**Computed net spin moment per atom, formation energy and band gap on the k-point mesh of crystals of space group P-3m1**

For 10 crystals of space group P-3m1, we calculated the net spin moment per atom, formation energy and band gap on the k-point mesh with PBE+U, using VASP 6.6.1. The results are collected in the table. Zero stands for any gap under 0.1 eV.

| crystal | net moment per atom (μB) | formation energy (eV/atom) | gap on the k-point mesh (eV) |
|---|---|---|---|
| Na6TiMn2F18 | 0.22 | -3.02 | 3.0 |
| K3V2CrO8 | 0.00 | -2.39 | 2.9 |
| Cs2V2Sb2O7 | 0.00 | -2.09 | 2.0 |
| Na3V3O8 | 0.00 | -2.37 | 1.9 |
| RbCoRe2O8 | 0.00 | -2.04 | 0.9 |
| Sr3TiCr2O9 | 0.13 | -2.89 | 0.6 |
| Ba2FeRuO6 | 0.20 | -2.33 | 0.4 |
| Eu3Ga4Si6 | 1.62 | -0.28 | 0.0 |
| Eu3In4Si6 | 1.62 | -0.19 | 0.0 |
| Eu3Tl4Si6 | 1.63 | 0.01 | 0.0 |

Among the crystals in the table, 3 contain silicon. Their mean net spin moment per atom is 1.62 μB, compared with 0.08 μB for all others. The net spin moment per atom and the band gap on the k-point mesh tend to move in opposite directions in this table, although not every pair of crystals follows the pattern. Not every pair fits. Take Na6TiMn2F18 (net spin moment per atom 0.22 μB, band gap on the k-point mesh 3.0 eV) and RbCoRe2O8 (net spin moment per atom 0.00 μB, band gap on the k-point mesh 0.9 eV): Na6TiMn2F18 has the larger net spin moment per atom, yet its band gap on the k-point mesh is larger.